### Point defects in crystals that contain tantalum compared by maximum atomic spin moment and gap between filled and empty levels

The table below lists the maximum atomic spin moment and gap between filled and empty levels of 10 point defects in crystals that contain tantalum, all calculated with HSE06 in VASP. Structural relaxation was done beforehand, with r2SCAN.

| crystal | crystal structure | defect | max. spin moment of an atom (μB) | gap between filled and empty levels (eV) |
|---|---|---|---|---|
| TaCr3Ag2S8 | R-3m | S vacancy (next to 1 Ag and 3 Cr), cell of 27 atoms | 3.126 | 1.005 |
| MgTa2O6 | P4_2/mnm | Ru-doped, cell of 36 atoms | 2.166 | 2.483 |
| LaTaO4 | P2_1/c | Mo-doped, cell of 24 atoms | 0.817 | 1.881 |
| Ta2O5 | Cmmm | C-doped, cell of 28 atoms | 0.743 | 2.110 |
| Ba2TaBiO6 | R-3 | W-doped, cell of 40 atoms | 0.731 | 1.316 |
| KTaO3 | cubic perovskite | Ta vacancy, cell of 34 atoms | 0.604 | 0.000 |
| TaInO4 | P2/c | 3.12% P | 0.349 | 2.092 |
| Ba2ScTaO6 | P4/mmm | Ba vacancy, cell of 29 atoms | 0.318 | 0.000 |
| ScTaO4 | P2/c | Hf-doped, cell of 24 atoms | 0.276 | 0.000 |
| YTaO4 | P2/c | Sr-doped, cell of 24 atoms | 0.127 | 0.000 |

As a rule, maximum atomic spin moment and gap between filled and empty levels rise together in this table. The tendency has exceptions, among them the S vacancy in TaCr3Ag2S8 and C-doped Ta2O5. Although the maximum atomic spin moment of the S vacancy in TaCr3Ag2S8 is larger, at 3.126 μB against 0.743 μB, its gap between filled and empty levels is smaller: 1.005 eV against 2.110 eV. W-doped Ba2TaBiO6 and TaInO4 with 3.12% P break the pattern too: W-doped Ba2TaBiO6 has the larger maximum atomic spin moment of the two (0.731 μB against 0.349 μB), yet its gap between filled and empty levels of 1.316 eV is smaller than the 2.092 eV of TaInO4 with 3.12% P.